Films with (111) faces, mean nearest-neighbour distance and surface energy

The following 11 films with (111) faces are listed with their mean nearest-neighbour distance and surface energy, as calculated in the chgnet package with CHGNet 0.3.0.

| crystal | crystal structure | film | mean nearest-neighbour distance (Å) | surface energy (J/m²) |
|---|---|---|---|---|
| K2S(111) | antifluorite | 4.3 Å | 3.294 | 0.12 |
| Au(111) | fcc | 21.6 Å | 2.919 | 0.36 |
| MgAg3(111) | Cu3Au type | 9.6 Å | 2.898 | 0.37 |
| Pd3Sn(111) | Cu3Au type | 11.5 Å | 2.804 | 0.64 |
| Ti(111) | fcc | 9.5 Å | 2.759 | 0.62 |
| Ir(111) | fcc | 11.1 Å | 2.695 | 1.64 |
| W(111) | bcc | 12.9 Å | 2.673 | 2.97 |
| Mo(111) | bcc | 12.8 Å | 2.634 | 2.40 |
| FePd3(111) | Cu3Au type | 8.8 Å | 2.612 | 0.85 |
| Ni(111) | fcc | 16.0 Å | 2.469 | 1.72 |
| Fe(111) | bcc | 12.2 Å | 2.403 | 1.72 |

In most cases, the higher the surface energy, the smaller the mean nearest-neighbour distance. W(111) and Ni(111) depart from this. The surface energy of W(111) is higher (2.97 J/m² against 1.72 J/m²), but its mean nearest-neighbour distance is larger (2.673 Å against 2.469 Å). Mean nearest-neighbour distance ranges from 2.403 Å for Fe(111) to 3.294 Å for K2S(111).